# Density of states near the Fermi level and work function of films with (001) faces

Below are 9 films with (001) faces. For each one, the table shows the density of states near the Fermi level and work function that come out of our PBE calculations in PySCF. Before these calculations, we relax the crystal structures with a different method, PBEsol.

| crystal | crystal structure | film | DOS within 0.2 eV of the Fermi level (states/eV per atom) | work function (eV) |
|---|---|---|---|---|
| Ti(001) | fcc | 6.1 Å | 2.2 | 3.7 |
| HoN(001) | rock salt | 4.8 Å | 2.1 | 1.8 |
| La(001) | fcc | 15.3 Å | 1.5 | 2.8 |
| Ta(001) | bcc | 16.4 Å | 1.1 | 3.8 |
| Nb3Au2(001) | I4/mmm | 22.7 Å | 0.8 | 4.8 |
| Al4Cu(001) | I4/m | 5.9 Å | 0.6 | 4.4 |
| WP(001) | Pnma | 12.5 Å | 0.5 | 4.9 |
| NbW2Si6(001) | Fmmm | 13.7 Å | 0.5 | 4.5 |
| ZrGe(001) | rock salt | 5.4 Å | 0.4 | 4.4 |

When the work function goes up, the density of states near the Fermi level mostly goes down. Nb3Au2(001) breaks this: its work function is 4.8 eV against 4.4 eV for ZrGe(001), so it has the larger work function, yet its density of states near the Fermi level of 0.8 states/eV per atom is higher than the 0.4 states/eV per atom of ZrGe(001).